# Shear modulus and Debye temperature across crystals of two elements

The table below lists 17 crystals of two elements with their shear modulus and Debye temperature, all calculated with SevenNet-0 in SevenNet.

```
crystal,structure,shear modulus (GPa),elastic Debye temperature (K)
NbN,WC type,152,650.20
AlN,rock salt,150,991.71
Al2O3,R-3,119,895.03
NbC,WC type,112,568.87
GaN,rock salt,98,580.08
HfO2,P2_1/c,91,439.58
MgO,rock salt,88,778.90
HfO2,I4_1/amd,48,335.68
CoCu,P2/m,47,342.95
Fe3Ni4,C2/m,39,318.08
NbMo3,P4/mmm,39,267.86
Ta3Mo2,R-3m,34,204.21
TaPd,R-3m,34,202.82
MgSe,rock salt,32,338.63
CaSe,rock salt,24,284.07
Ge9Sn,R3m,10,161.47
ZrV2,cubic Laves,2,79.98
```

There is a general tendency for the shear modulus to be higher in crystals whose Debye temperature is higher. Compare MgSe with NbMo3. Although the Debye temperature of MgSe (338.63 K) is higher than that of NbMo3 (267.86 K), the shear modulus of MgSe (32 GPa) is lower than that of NbMo3 (39 GPa).

Likewise, MgO and NbC do not follow the tendency. With 778.90 K, the Debye temperature of MgO is higher than the 568.87 K of NbC, but its shear modulus of 88 GPa is lower than the 112 GPa found for NbC. The highest Debye temperature in the table belongs to AlN (991.71 K). The lowest Debye temperature belongs to ZrV2 (79.98 K). Averaged over the 3 crystals that contain nitrogen, the Debye temperature is 740.66 K, compared with 372.72 K for the remaining crystals.